Point defects in crystals that contain gold: defect formation energy and density of states near the Fermi level

For 13 point defects in crystals that contain gold, defect formation energy and density of states near the Fermi level were calculated with PBE, using VASP 6.6.1. The results are tabulated below.

<table>
<tr><th>crystal</th><th>crystal structure</th><th>defect</th><th>defect formation energy (eV)</th><th>DOS within 0.4 eV of the Fermi level (states/eV per atom)</th></tr>
<tr><td>NaAu2</td><td>I4_1/amd</td><td>Au vacancy, −0.5% biaxial strain in the (001) plane, cell of 23 atoms</td><td>0.365</td><td>0.27</td></tr>
<tr><td>Au</td><td>hcp</td><td>Au vacancy, cell of 35 atoms</td><td>0.444</td><td>0.28</td></tr>
<tr><td>CuAu2</td><td>P-3m1</td><td>H interstitial, cell of 28 atoms</td><td>0.511</td><td>0.29</td></tr>
<tr><td>Al5Ga3Au4</td><td>P-43m</td><td>Ga-on-Au antisite, cell of 24 atoms</td><td>1.207</td><td>0.30</td></tr>
<tr><td>Li2Cd4AgAu</td><td>R3m</td><td>Li-on-Ag antisite, cell of 32 atoms</td><td>-0.704</td><td>0.32</td></tr>
<tr><td>SrAu2</td><td>P6/mmm</td><td>Au interstitial, cell of 37 atoms</td><td>1.701</td><td>0.32</td></tr>
<tr><td>ScAuGe</td><td>P6_3mc</td><td>Ge-on-Au antisite, cell of 36 atoms</td><td>1.882</td><td>0.36</td></tr>
<tr><td>In2Au</td><td>P4/nmm</td><td>O interstitial, cell of 25 atoms</td><td>-1.718</td><td>0.37</td></tr>
<tr><td>Mg5Au</td><td>R32</td><td>Mg vacancy (next to 2 Au and 10 Mg), cell of 23 atoms</td><td>0.694</td><td>0.37</td></tr>
<tr><td>AuSn</td><td>NiAs type</td><td>B interstitial, cell of 33 atoms</td><td>2.655</td><td>0.38</td></tr>
<tr><td>InAu2SnSb2</td><td>R3m</td><td>Sb vacancy (10-fold site), cell of 23 atoms</td><td>0.174</td><td>0.44</td></tr>
<tr><td>LuAu</td><td>CsCl type</td><td>Lu vacancy, cell of 31 atoms</td><td>0.354</td><td>0.56</td></tr>
<tr><td>Ta5AuS</td><td>F-43m</td><td>S vacancy, cell of 27 atoms</td><td>3.002</td><td>0.61</td></tr>
</table>

Sorting by density of states near the Fermi level gives no recognisable pattern in defect formation energy. The highest defect formation energy in the table belongs to the S vacancy in Ta5AuS (3.002 eV), the lowest to the O interstitial in In2Au (-1.718 eV).

The defects are treated as neutral, with energies for atom exchange against the pure elements.